The defect formation energy and gap between filled and empty levels of point defects in crystals that contain carbon from calculation

The 10 point defects in crystals that contain carbon in the table were treated with PBEsol in VASP, and their defect formation energy and gap between filled and empty levels are given as calculated.

```
crystal,crystal structure,defect,defect formation energy (eV),gap between filled and empty levels (eV)
C,diamond,"C interstitial, cell of 33 atoms",11.5,0.61
Si5SnC6,P3m1,"Si vacancy (site 4 of 5), cell of 47 atoms",7.4,0.00
Si3SnC4,P3m1,"Si-on-C antisite (site 3 of 4), −1.5% biaxial strain in the (0001) plane, cell of 32 atoms",3.9,0.15
SiC,R3m,"C vacancy (site 5 of 5), cell of 39 atoms",3.9,0.00
Si15C,Amm2,"Si vacancy (site 5 of 11), cell of 31 atoms",2.7,0.00
NiCN2,Cmcm,"C-on-Ni antisite, cell of 32 atoms",2.4,0.08
Si2C3,R3m,"C vacancy (site 3 of 6), cell of 39 atoms",1.5,0.55
Si3PbC4,Pmm2,"C vacancy (next to 2 Si), cell of 31 atoms",0.8,0.00
Si6GeSn3C2,P3,"Si-on-C antisite (site 1 of 2), cell of 36 atoms",0.2,0.31
SiPbC2,P3m1,"Pb vacancy (site 1 of 2), cell of 31 atoms",-3.4,0.00
```

Ranked by gap between filled and empty levels, the crystals show no orderly sequence in defect formation energy.